Table of band gap, work function and surface energy for films that contain sulfur

Using Quantum ESPRESSO 7.5 with LDA, I obtained band gap, work function and surface energy for 17 films that contain sulfur. These are listed in the table.

\begin{tabular}{lrrrrr}
\hline
crystal & crystal structure & film & band gap (eV) & work function (eV) & surface energy (J/m²) \\
\hline
WMoC2S2(010) & Cm & 3.7 Å & 0.00 & 5.5 & -0.1 \\
Zr2HfS6(11-20) & P-3m1 & 4.7 Å & 0.00 & 5.2 & 0.2 \\
AgAuSeS(11-20) & R3m & 4.0 Å & 0.00 & 5.9 & 0.3 \\
Ba2TiNbS6(10-10) & P-3m1 & 5.8 Å & 0.00 & 3.9 & 0.4 \\
ZrS(001) & P4/nmm & 21.4 Å & 0.00 & 3.6 & 0.5 \\
Pb2SeS(010) & C2/m & 10.5 Å & 0.00 & 4.6 & 0.6 \\
Nb2S5(010) & Pmmn & 7.5 Å & 0.00 & 5.7 & 0.6 \\
Mn3SeS2(010) & Immm & 7.3 Å & 0.00 & 4.2 & 0.6 \\
Pb5SeS4(100) & I4/mmm & 6.3 Å & 0.00 & 4.6 & 0.7 \\
VTl2CS(11-20) & P-6m2 & 5.1 Å & 0.00 & 4.0 & 0.8 \\
LiFeS2(10-10) & P-3m1 & 8.7 Å & 0.00 & 5.2 & 0.8 \\
PdS2(010) & Pbca & 8.4 Å & 0.00 & 5.2 & 0.8 \\
Sc2SeS2(100) & I-4m2 & 9.4 Å & 0.00 & 5.5 & 0.9 \\
Pt3Se4S2(010) & Cm & 5.6 Å & 0.00 & 5.7 & 1.2 \\
IrSbS(100) & Pmn2\_1 & 9.6 Å & 0.00 & 5.3 & 1.7 \\
Pd4S(100) & P-42\_1c & 7.6 Å & 0.00 & 5.2 & 1.8 \\
ZrSiS(100) & P4/nmm & 5.3 Å & 0.00 & 4.6 & 2.1 \\
\hline
\end{tabular}

The largest value of surface energy in this set, 2.1 J/m², is that of ZrSiS(100). The smallest, -0.1 J/m², is that of WMoC2S2(010). No clear connection between the work function and the surface energy shows up in these results.